Calculations with PBE in CP2K gave band gap and maximum atomic spin moment for 10 crystals of space group R3 that contain oxygen. The table collects the results. These calculations start from structures relaxed with PBEsol. The column of mean atomic mass needs no calculation. The formula fixes it.

| crystal | band gap (eV) | max. spin moment of an atom (μB) | mean atomic mass (u) |
|---|---|---|---|
| Ga3FeO6 | 0.9 | 4.2 | 36.10 |
| LaFeSb2O6 | 1.2 | 4.1 | 53.43 |
| VAl2BiO6 | 0.0 | 2.1 | 40.99 |
| Mn3SeO6 | 0.5 | 4.7 | 33.98 |
| SrYTiB2O7 | 0.0 | 1.0 | 29.83 |
| Ni3WO6 | 0.8 | 1.5 | 45.59 |
| TiRu2BiO6 | 0.0 | 0.5 | 55.50 |
| Mn2FeAuO6 | 0.0 | 3.8 | 45.87 |
| Mg2TaMoO6 | 0.0 | 0.0 | 42.15 |
| LaFeBi2O6 | 1.3 | 4.1 | 70.87 |

The maximum atomic spin moment and the band gap tend to rise together in this table. One exception is Mn3SeO6. Its maximum atomic spin moment of 4.7 μB exceeds the 4.1 μB of LaFeSb2O6. Its band gap, 0.5 eV, is nevertheless smaller than the 1.2 eV of LaFeSb2O6.